Each row gives density, mean nearest-neighbour distance and longitudinal speed of sound for one of 14 crystals that contain phosphorus. The values come from HSE06 calculations in VASP.

```
crystal               density (g/cm³)  mean nearest-neighbour distance (Å)  longitudinal speed of sound (km/s)
B2AsP (P-4m2)                   4.230                               1.9942                                 9.3
MgSiP2 (I-42d)                  2.290                               2.3205                                 7.6
Cd2SiGeP4 (I-4)                 4.275                               2.3411                                 5.6
GaP (wurtzite)                  4.114                               2.3604                                 6.3
AlCdPS (R3m)                    3.732                               2.3709                                 5.7
CdGeP2 (I-42d)                  4.566                               2.3920                                 5.3
GaInP2 (P3m1)                   4.465                               2.4144                                 5.6
Mg2Ge2SbAs2P (C2)               4.061                               2.4475                                 4.9
NbRuP (half-Heusler)            7.729                               2.5037                                 6.6
ScCdPS (R3m)                    3.557                               2.5045                                 4.8
InP (wurtzite)                  4.719                               2.5519                                 4.9
MgPbP2 (I-42d)                  4.649                               2.5593                                 4.4
SrMg2AsP (P3m1)                 3.347                               2.7346                                 5.7
CsZnP (P-6m2)                   4.429                               2.8433                                 3.9
```

The highest longitudinal speed of sound is found for B2AsP, with 9.3 km/s. The lowest is found for CsZnP, with 3.9 km/s. Where the longitudinal speed of sound is higher, the mean nearest-neighbour distance is mostly smaller. An exception: SrMg2AsP has a higher longitudinal speed of sound than Mg2Ge2SbAs2P (5.7 km/s against 4.9 km/s), yet its mean nearest-neighbour distance of 2.7346 Å is larger than the 2.4475 Å of Mg2Ge2SbAs2P.